This table gives the minimum direct gap, ionisation energy and electron affinity of 6 films with (110) faces, as obtained from AM05 calculations carried out in SIESTA. Before these calculations, the structures were relaxed with a different method, PBE.

\begin{tabular}{lrrrrr}
\hline
crystal & crystal structure & film & minimum direct gap (eV) & ionisation energy (eV) & electron affinity (eV) \\
\hline
Ge(110) & diamond & 10.2 Å, H-capped & 0.9 & 4.3 & 3.534 \\
InCuSe2(110) & I-42d & 4.2 Å & 1.4 & 5.2 & 3.853 \\
ZnSe(110) & zinc blende & 10.1 Å & 1.9 & 5.8 & 3.828 \\
SiO2(110) & I-4 & 12.5 Å & 3.9 & 8.1 & 4.251 \\
GeSn(110) & zinc blende & 8.8 Å, H-capped & 0.6 & 4.4 & 3.785 \\
GePb(110) & zinc blende & 4.6 Å & 0.9 & 4.2 & 3.819 \\
\hline
\end{tabular}

The ionisation energy ranges from 4.2 eV for GePb(110) to 8.1 eV for SiO2(110). In most cases, a higher ionisation energy goes together with a larger minimum direct gap. The trend does not hold for GeSn(110) and GePb(110). Although GeSn(110) has the higher ionisation energy of the two (4.4 eV against 4.2 eV), its minimum direct gap is smaller than that of GePb(110) (0.6 eV against 0.9 eV). Averaged over the 3 crystals that contain germanium, the ionisation energy is 4.3 eV. For the others, the mean is 6.4 eV.